## Results for crystals that contain silicon: band gaps

For 8 crystals that contain silicon, the band gaps were calculated with GLLB-SC using GPAW, and the results are collected in the table below. The geometries come from an earlier relaxation with PBE. Note the mean atomic mass column: it comes straight from the formula rather than from the calculations.

| crystal | structure | band gap (eV) | mean atomic mass (u) |
|---|---|---|---|
| Mg2SiO4 | I4/mmm | 7.0 | 20.10 |
| Si2SnO6 | C222 | 6.2 | 30.10 |
| ZrSiC2 | Cm | 0.8 | 35.83 |
| Si2Ge | C2/c | 0.7 | 42.93 |
| Si2PbN4 | Pm | 1.8 | 45.63 |
| SiGe | Pmna | 0.8 | 50.36 |
| Si3Sn | Fmm2 | 0.3 | 50.74 |
| SiSn | wurtzite | 0.4 | 73.40 |

At the top of the range for band gap is Mg2SiO4, with 7.0 eV. At the bottom is Si3Sn, with 0.3 eV. The band gap and the mean atomic mass broadly move in opposite directions. A crystal with a larger band gap will usually have a lower mean atomic mass, though not always. Si2PbN4 and ZrSiC2 go against this tendency. The band gap is larger for Si2PbN4 (1.8 eV) than for ZrSiC2 (0.8 eV), whereas the mean atomic mass of Si2PbN4, 45.63 u, is higher than that of ZrSiC2, 35.83 u.